## Crystals of space group Cm: density and volume per atom

This table gathers calculated density and volume per atom for 18 crystals of space group Cm. The calculations were done in VASP with PBEsol. We list the mean atomic mass for reference. It is worked out from the formula, not from the calculations.

| crystal | density (g/cm³) | volume per atom (Å³) | mean atomic mass (u) |
|---|---|---|---|
| ZnHgSe2 | 6.891 | 25.54 | 105.98 |
| Sc3AlGaBN6 | 3.942 | 11.46 | 27.20 |
| Ta3VO10 | 5.128 | 17.44 | 53.84 |
| Cd2Bi2S4IBr | 6.441 | 25.21 | 97.78 |
| Zr2Ti3MoN6 | 6.819 | 10.27 | 42.17 |
| Ge2Sb2Te3SeS | 5.798 | 28.09 | 98.07 |
| Zn3HgTe4 | 6.380 | 29.51 | 113.39 |
| ZnAu2SnSe3S | 7.196 | 24.43 | 105.88 |
| GaTlTeSe | 6.909 | 28.88 | 120.17 |
| In5Ag4AuSn2 | 9.281 | 21.47 | 120.00 |
| TaInBiSbO8 | 7.716 | 13.53 | 62.88 |
| Si4GeSnPbC5 | 5.769 | 13.69 | 47.58 |
| Ge3SnTe2Se2 | 6.192 | 25.13 | 93.72 |
| Si2GeC | 3.895 | 15.01 | 35.20 |
| Si3Ge2Pb3C4 | 7.158 | 17.38 | 74.93 |
| Mg2Zn5O7 | 4.882 | 11.85 | 34.82 |
| TiSn3TeSe3S4 | 5.048 | 24.58 | 74.73 |
| Al2Ga3Sb3N2 | 5.516 | 19.76 | 65.64 |

The largest volume per atom belongs to Zn3HgTe4 (29.51 Å³). The smallest volume per atom belongs to Zr2Ti3MoN6 (10.27 Å³). Crystals with a higher mean atomic mass mostly have a larger volume per atom as well. The tendency does not hold everywhere. Compare In5Ag4AuSn2 and Cd2Bi2S4IBr: the mean atomic mass is 120.00 u for In5Ag4AuSn2 and 97.78 u for Cd2Bi2S4IBr, while the volume per atom is 21.47 Å³ for In5Ag4AuSn2 and 25.21 Å³ for Cd2Bi2S4IBr, so the volume per atom of In5Ag4AuSn2 is smaller. If we split the table, the 5 crystals that contain tellurium come to a mean volume per atom of 27.24 Å³, compared with 17.46 Å³ for the others. Calculations of this kind do not show whether all of these crystals can actually be made, and some of them exist only on paper.